## Density and band gap in a set of crystals that contain sulfur

What follows is a table of density and band gap for 14 crystals that contain sulfur, computed with r2SCAN in VASP 6.6.1. Mean atomic mass in the table comes from the formula, not from the calculations.

```
crystal,mean atomic mass (u),density (g/cm³),band gap (eV)
BPS4 (I-4),28.3,2.5,2.86
Mg4Se3S (Pm-3m),45.8,3.9,2.57
CdZnS2 (P6_3mc),60.5,4.5,1.85
SnSeS (R3m),76.6,5.0,0.91
Cu3SbS4 (I-43m),55.1,5.1,0.55
Pb4TeSeS2 (P2/m),137.4,7.8,0.50
ZnCdCu4Sn2S8 (C2),57.9,4.7,0.39
Zn2SeS (P-6m2),60.4,5.7,0.26
Ce2TeS2 (P-3m1),94.4,5.4,0.00
Ag8S (F-43m),99.4,8.1,0.00
WPb3S6 (Fm-3m),99.8,6.4,0.00
CuS (zinc blende),47.8,4.6,0.00
TaNbW2S7O (Cm),73.5,6.6,0.00
Ga2TeS (P4/mmm),74.8,5.7,0.00
```

Mostly, the crystals with a higher density show a smaller band gap. Against the tendency, Pb4TeSeS2 and CuS stand the other way round in band gap: Pb4TeSeS2 has the higher density (7.8 g/cm³ vs. 4.6 g/cm³), but a band gap of 0.50 eV, which is larger than 0.00 eV.

As with any calculation of this kind, it is not clear from these results whether all of these crystals can be made. Some have never been made.